Below are 9 crystals of space group P4/mmm with their volumes per atom. We computed them with CHGNet 0.3.0, using the chgnet package. The column with mean atomic mass needs no calculation. The formula fixes it.

| crystal | mean atomic mass (u) | volume per atom (Å³) |
|---|---|---|
| Cd2TeSe | 107.85 | 26.60 |
| ScAl2InAs4 | 64.18 | 21.16 |
| Ba2YTaO6 | 64.05 | 15.69 |
| TaO2F | 57.99 | 15.56 |
| BaCaZr2O6 | 45.59 | 14.90 |
| BaCaHf2O6 | 63.04 | 14.33 |
| Ba2ZrTiO6 | 50.97 | 14.31 |
| BaCaTi2O6 | 36.91 | 12.45 |
| LaPrV2O6 | 47.77 | 12.34 |

A higher mean atomic mass tends to go with a larger volume per atom. Ba2ZrTiO6 is an exception. Its mean atomic mass is higher than that of BaCaZr2O6 (50.97 u against 45.59 u), but its volume per atom is smaller (14.31 Å³ against 14.90 Å³). Of the crystals, 5 contain barium. Their mean volume per atom is 14.34 Å³, against 18.91 Å³ for the others.